This table covers 8 point defects in crystals that contain oxygen. It shows distance to the site's neighbours and change in volume per atom. Each value is a PBEsol+D3(BJ) result from SIESTA 5.4.2.

```json
[
  {"crystal": "Sr6SiGeO2", "crystal structure": "Imm2", "defect": "25% N", "mean distance to neighbours (Å)": 2.478, "change in volume (%)": 1.32},
  {"crystal": "Li2O", "crystal structure": "R-3m", "defect": "Cd-doped, +1.6% biaxial strain in the (111) plane, cell of 24 atoms", "mean distance to neighbours (Å)": 2.231, "change in volume (%)": 7.79},
  {"crystal": "Ag2O3", "crystal structure": "Fdd2", "defect": "25% In", "mean distance to neighbours (Å)": 2.196, "change in volume (%)": 1.69},
  {"crystal": "ZnCdO2", "crystal structure": "Pmm2", "defect": "25% In, +1% biaxial strain in the (100) plane", "mean distance to neighbours (Å)": 2.143, "change in volume (%)": 0.78},
  {"crystal": "MgZn4O5", "crystal structure": "R3m", "defect": "20% N", "mean distance to neighbours (Å)": 2.017, "change in volume (%)": 1.57},
  {"crystal": "MgZnSn2O6", "crystal structure": "R3", "defect": "Ga-doped, cell of 40 atoms", "mean distance to neighbours (Å)": 1.985, "change in volume (%)": 0.63},
  {"crystal": "Zn3CdO4", "crystal structure": "P3m1", "defect": "25% N", "mean distance to neighbours (Å)": 1.965, "change in volume (%)": -0.75},
  {"crystal": "MgZnO2", "crystal structure": "P-4m2", "defect": "Al-doped, cell of 32 atoms", "mean distance to neighbours (Å)": 1.806, "change in volume (%)": 0.02}
]
```

Look at distance to the site's neighbours and change in volume per atom side by side. A larger distance to the site's neighbours usually comes with a larger change in volume per atom. Sr6SiGeO2 with 25% N goes against this. Its distance to the site's neighbours is larger than that of Ag2O3 with 25% In, 2.478 Å against 2.196 Å. Yet its change in volume per atom is smaller: 1.32 % against 1.69 %. Compare the two ends. Sr6SiGeO2 with 25% N shows the largest distance to the site's neighbours, 2.478 Å. Al-doped MgZnO2 shows the smallest distance to the site's neighbours, 1.806 Å. Group the crystals by whether they contain zinc. There are 5 that do, with a mean distance to the site's neighbours of 1.983 Å. The others have a mean of 2.302 Å.